# Mean nearest-neighbour distance, density and formation energy for a set of crystals that contain carbon

Calculations with PET-OMat-S in UPET 0.3.1 gave the mean nearest-neighbour distance, density and formation energy of the 7 crystals that contain carbon in this table. The mean atomic mass needs no calculation of the crystal. The formula gives it.

\begin{tabular}{lrrrrr}
\hline
crystal & structure & mean nearest-neighbour distance (Å) & mean atomic mass (u) & density (g/cm³) & formation energy (eV/atom) \\
\hline
ZrHf2C3 & I4/mmm & 2.3198 & 80.71 & 10.55 & -0.97 \\
TiNbInC & P-6m2 & 2.3768 & 66.90 & 7.11 & -0.59 \\
Nb2GaC & R3m & 2.3580 & 66.89 & 7.57 & -0.54 \\
Sc2H2C & I-4m2 & 2.0398 & 20.79 & 1.99 & -0.27 \\
Lu2H2C & I-4m2 & 2.1457 & 72.79 & 6.04 & -0.24 \\
Ba2ScAsC & P-6m2 & 2.8085 & 81.31 & 4.44 & -0.06 \\
PdSiC & half-Heusler & 2.3630 & 48.84 & 5.99 & 1.11 \\
\hline
\end{tabular}

Crystals with a higher formation energy mostly have a lower density. PdSiC breaks this tendency: its formation energy is higher than that of Sc2H2C (1.11 eV/atom against −0.27 eV/atom), yet its density is higher (5.99 g/cm³ against 1.99 g/cm³). At 1.11 eV/atom, the formation energy of PdSiC is the highest. At −0.97 eV/atom, that of ZrHf2C3 is the lowest.